Results for titanium vacancies in crystals that contain aluminium: outward shift of the neighbours and defect formation energy

This brief records the outward shift of the neighbours and defect formation energy calculated for 10 titanium vacancies in crystals that contain aluminium. All values came from PET-OMat-S calculations run in UPET 0.3.1.

```
crystal,crystal structure,defect,mean outward shift of neighbours (Å),defect formation energy (eV)
Ti3NbAl2C2,P3m1,"Ti vacancy (site 2 of 3), cell of 31 atoms",0.086,5.1
Zr3Ti2Al,R32,"Ti vacancy, cell of 23 atoms",0.029,1.7
TiAlMoC,P-6m2,"Ti vacancy, cell of 31 atoms",0.006,4.0
TiAl3,C2/m,"Ti vacancy, cell of 23 atoms",-0.006,2.0
TiTaAl6,P4/mmm,"Ti vacancy, cell of 31 atoms",-0.013,2.5
Ti3Al,P6_3/mmc,"Ti vacancy, cell of 23 atoms",-0.014,1.6
TiAl4Cu,I-4m2,"Ti vacancy, cell of 23 atoms",-0.015,1.6
Ti2NbAl9,C2/m,"Ti vacancy, cell of 35 atoms",-0.016,2.3
TiAl2,Cmmm,"Ti vacancy, cell of 35 atoms",-0.034,2.0
TiAlNi6,P4/mmm,"Ti vacancy, cell of 31 atoms",-0.047,4.2
```

Across the entries, the defect formation energy and the outward shift of the neighbours varied without a clear pattern between them. Only neutral defects were considered, and the pure elements served as the reservoirs for exchanged atoms.